Calculated values (PET-OMat-S, UPET) of the volume per atom and Young's modulus for 13 crystals that contain silicon follow. The mean atomic mass is not a calculated result. It follows from the formula.

```
crystal        structure  volume per atom (Å³)  mean atomic mass (u)  Young's modulus (GPa)
HfWSi4              Amm2                  15.2                 79.11                  156.9
Nb3Ni3Si2GeSn         Pm                  15.9                 70.23                  142.6
CoNi5Si2Ge          Amm2                  11.3                 53.47                  202.4
SiGeSn2N4         Pmc2_1                  13.7                 49.27                  181.5
VCo4Ni3Si4            Pm                  11.1                 47.92                  177.5
V2Mo2Si7Ge            Cm                  13.5                 46.92                  329.5
Ti2CoNiSi2        Pmn2_1                  13.1                 44.92                  233.3
Ti3MoSi4              Pm                  14.7                 43.99                  233.8
Si5Sn               Imm2                  22.5                 43.19                  120.4
FeNiSi2             P2_1                  11.0                 42.68                  279.8
Zn4SiGe2SnN8          P1                  12.0                 41.60                  226.1
SnSiO4             F-43m                  22.7                 35.13                   61.8
SiGe2C5            I-42m                   9.9                 29.17                  455.4
```

On the whole, as volume per atom rises, Young's modulus falls, with some departures. The tendency fails for Ti3MoSi4 and VCo4Ni3Si4. Although Ti3MoSi4 has the larger volume per atom (14.7 Å³ against 11.1 Å³), its Young's modulus is higher (233.8 GPa against 177.5 GPa). Mean Young's modulus: 146.5 GPa for the 5 crystals that contain tin, 258.6 GPa for the rest.